### Longitudinal speed of sound, mean nearest-neighbour distance and density of crystals that contain yttrium

MACE 0.3.16 was used with MACE-MPA-0 to calculate longitudinal speed of sound, mean nearest-neighbour distance and density. The calculations cover 14 crystals that contain yttrium. The table below gives the results. The mean atomic mass is not a calculated result. It follows directly from the chemical formula.

```
crystal    structure  longitudinal speed of sound (km/s)  mean nearest-neighbour distance (Å)  density (g/cm³)  mean atomic mass (u)
YMg2NbO6          Cc                                5.95                                1.987              4.0                 32.64
Y2TeO6           R-3                                3.86                                1.997              4.2                 44.60
YAl3O6            R3                                8.38                                1.920              4.5                 26.58
La2YO2        I4/mmm                                3.54                                2.697              4.6                 79.74
Ca2YInSe5     Cmc2_1                                3.57                                2.775              4.7                 75.42
YCdBrO2       P2_1/m                                3.73                                2.327              4.8                 62.64
Ba2YNbO6       Fm-3m                                6.18                                2.249              5.9                 55.25
YScTaNbO8         P2                                5.81                                1.980              5.9                 44.64
YSc3In2N6         Cm                                7.23                                2.247              6.0                 44.79
LuYNb2O8          P1                                6.22                                2.041              6.5                 48.14
SmYCuO4         I4mm                                5.76                                2.140              6.7                 52.40
LuYAl2O6        Imm2                                6.57                                1.964              6.7                 41.38
Lu5YAl2N2     I4/mmm                                4.78                                2.517              8.6                104.57
YRe2GeC         Cmcm                                4.47                                2.219             11.2                109.19
```

For YAl3O6, the longitudinal speed of sound is 8.38 km/s. No other crystal in the table reaches this value. At the other end, La2YO2 has the lowest longitudinal speed of sound, 3.54 km/s. The mean nearest-neighbour distance and the longitudinal speed of sound mostly move in opposite directions. Where the mean nearest-neighbour distance is larger, the longitudinal speed of sound is usually lower. Compare Ba2YNbO6 with Y2TeO6. The mean nearest-neighbour distance is 2.249 Å for Ba2YNbO6 and 1.997 Å for Y2TeO6, so it is larger for Ba2YNbO6. The longitudinal speed of sound is 6.18 km/s for Ba2YNbO6 and 3.86 km/s for Y2TeO6, which is higher for Ba2YNbO6. The comparison of YSc3In2N6 with YScTaNbO8 gives another exception. YSc3In2N6 reaches the larger mean nearest-neighbour distance of the two, with 2.247 Å for YSc3In2N6 and 1.980 Å for YScTaNbO8. For longitudinal speed of sound, the value of YSc3In2N6 is higher, with 7.23 km/s for YSc3In2N6 and 5.81 km/s for YScTaNbO8.